I ran SevenNet-0 calculations in SevenNet for 7 point defects in crystals that contain silicon, and the table gives the defect formation energy, outward shift of the neighbours and maximum shift of a host atom that came out of them.

```
crystal     crystal structure                                               defect  defect formation energy (eV)  mean outward shift of neighbours (Å)  max. shift of a host atom (Å)
Si7Ge                   P-43m                         Ge vacancy, cell of 31 atoms                           2.3                                -0.238                           0.24
ZrHfSiGeO8              I-4m2           O vacancy (next to 1 Si), cell of 35 atoms                           5.7                                -0.195                           0.26
LuScSi2O7                  C2            O vacancy (site 2 of 4), cell of 32 atoms                           6.6                                -0.140                           0.51
Si2GeN4                    Pm            N vacancy (site 5 of 8), cell of 27 atoms                           4.1                                -0.120                           0.35
Mg2SiGeO6                  Cm  O vacancy (next to 1 Ge and 2 Mg), cell of 29 atoms                           4.0                                 0.004                           0.32
SiGe7                    Amm2                  Ge-on-Si antisite, cell of 32 atoms                           0.1                                 0.040                           0.04
NiPtSi2                Pmc2_1                  Si-on-Ni antisite, cell of 32 atoms                           1.9                                 0.065                           0.28
```

As a tendency, the maximum shift of a host atom and the defect formation energy rise together in this table. Compare the O vacancy in Mg2SiGeO6 with the O vacancy in ZrHfSiGeO8. Although the O vacancy in Mg2SiGeO6 has the larger maximum shift of a host atom, 0.32 Å against 0.26 Å, its defect formation energy of 4.0 eV is lower than that of the O vacancy in ZrHfSiGeO8, 5.7 eV. If I take the 3 crystals that contain oxygen, their maximum shifts of a host atom average 0.36 Å. For the rest of the table the average is 0.23 Å. The largest maximum shift of a host atom in the table belongs to the O vacancy in LuScSi2O7, at 0.51 Å, and the smallest to the Ge-on-Si antisite in SiGe7, at 0.04 Å. The defect energies assume that atoms are exchanged with the pure elements, and the defects carry no charge.